### Calculated maximum atomic spin moment and maximum gap near the Fermi level for point defects in crystals that contain cadmium

Calculations with PBE0, run in VASP, gave the maximum atomic spin moment and maximum gap near the Fermi level of 13 point defects in crystals that contain cadmium, which are listed in the table. The geometries came from an earlier relaxation with PBEsol.

```
crystal       crystal structure                                                       defect  max. spin moment of an atom (μB)  max. gap near the Fermi level (eV)
HgCdTe2                    P3m1  Cd-on-Te antisite (next to 1 Cd and 3 Hg), cell of 36 atoms                             0.000                               0.977
ZnCd2Te3                  I-4m2                                   Cu-doped, cell of 30 atoms                             0.088                               1.351
Na3Li3CdBr8                C2/m                   Li vacancy (site 2 of 2), cell of 29 atoms                             0.113                               4.499
Zn3Cd3Se2S4                P3m1                                   Bi-doped, cell of 36 atoms                             0.197                               2.146
Al2CdS4                  spinel                                 Al vacancy, cell of 27 atoms                             0.227                               2.264
Mg5CdO6                    C2/m                   Mg vacancy (site 2 of 3), cell of 23 atoms                             0.244                               3.817
MgZnCd2Te3Se                 P1                   Cd vacancy (site 1 of 2), cell of 31 atoms                             0.276                               1.563
Mg3CdTe3Se                 Pmm2                  Mg vacancy (next to 4 Te), cell of 31 atoms                             0.321                               1.758
Mg2ZnCdS4                    Pm                                   Sb-doped, cell of 32 atoms                             0.331                               1.282
MgZn2CdO4                  P3m1                                 Mg vacancy, cell of 31 atoms                             0.405                               1.194
ZnIn4CdO8                 F-43m                                    N-doped, cell of 28 atoms                             0.527                               1.192
Cd2AsBr                    P3m1                                   Sb-doped, cell of 36 atoms                             0.621                               0.766
CdTe                zinc blende                                   Mn-doped, cell of 32 atoms                             4.409                               2.358
```

The maximum atomic spin moment did not follow the maximum gap near the Fermi level in any clear way across these crystals.